**Point defects in crystals that contain silicon: substitution energy and change in volume per atom**

Calculations with PBEsol in GPAW 26.7.0 gave the substitution energy and change in volume per atom listed here. The table holds 13 point defects in crystals that contain silicon.

\begin{tabular}{lrrrr}
\hline
crystal & crystal structure & defect & substitution energy (eV) & change in volume (\%) \\
\hline
WSi2 & I4/mmm & Mo-doped, −3.6\% biaxial strain in the (001) plane, cell of 27 atoms & -0.5 & -0.03 \\
SiGe7 & R3 & In-doped, cell of 32 atoms & -0.1 & 1.21 \\
Ti4Pt4SiGe3 & Amm2 & Sc-doped, cell of 24 atoms & 0.0 & 1.23 \\
Si3Sn & R3m & Al-doped, cell of 28 atoms & 0.1 & -1.45 \\
SiGe3 & P-6m2 & Al-doped, cell of 32 atoms & 0.3 & 0.68 \\
Si3Ge4Sn & Pmm2 & As-doped, cell of 32 atoms & 0.4 & 0.14 \\
Si5Ge2 & Imm2 & As-doped, cell of 28 atoms & 0.4 & -0.31 \\
Si4Ge5Sn & Imm2 & P-doped, cell of 30 atoms & 0.4 & -0.89 \\
SiGe9 & I-4m2 & P-doped, cell of 30 atoms & 0.5 & -0.08 \\
V6GaSi & Pm-3 & Cu-doped, cell of 32 atoms & 1.1 & -0.57 \\
Si3Ge & Cmcm & Co-doped, cell of 32 atoms & 1.5 & -1.33 \\
TiSiC2 & P6\_3mc & Sb-doped, cell of 32 atoms & 2.7 & 2.79 \\
CoSi2 & R-3m & Al-doped, −2.25\% biaxial strain in the (111) plane, cell of 24 atoms & 3.1 & 2.36 \\
\hline
\end{tabular}

The change in volume per atom ranges from -1.45 % for Al-doped Si3Sn to 2.79 % for Sb-doped TiSiC2. There is no clear link between change in volume per atom and substitution energy in these data. All defects here are neutral. The energies refer to exchanging atoms with the pure elements.